**Effective electron mass, band gap, effective hole mass and volume per atom of crystals that contain oxygen**

This entry collects effective electron mass, band gap, effective hole mass and volume per atom of 6 crystals that contain oxygen. We calculated everything with PBE, using GPAW 26.7.0.

```
crystal    structure  electron mass (mₑ)  band gap (eV)  hole mass (mₑ)  volume per atom (Å³)
HfSnSO2       P4/mmm                0.14           0.83           0.142                 17.61
YTaO4           P2/c                1.80           4.03           2.090                 12.56
MgZn5O6         P31m                0.19           1.14           0.596                 12.31
AlInCu2O4      P-31m                0.53           0.93           3.374                 12.16
Hf2SiSnO8       Immm                0.38           2.01           1.675                 11.56
LaLuAl2O6      I-42m                0.73           3.87           1.108                 10.73
```

Roughly speaking, effective electron mass follows band gap: a larger band gap mostly goes with a larger effective electron mass. Compare MgZn5O6 with AlInCu2O4: band gap is 1.14 eV and 0.93 eV, effective electron mass is 0.19 mₑ and 0.53 mₑ. So MgZn5O6 has the larger band gap but the smaller effective electron mass. Of all crystals in the table, YTaO4 has the largest band gap (4.03 eV) and HfSnSO2 the smallest band gap (0.83 eV).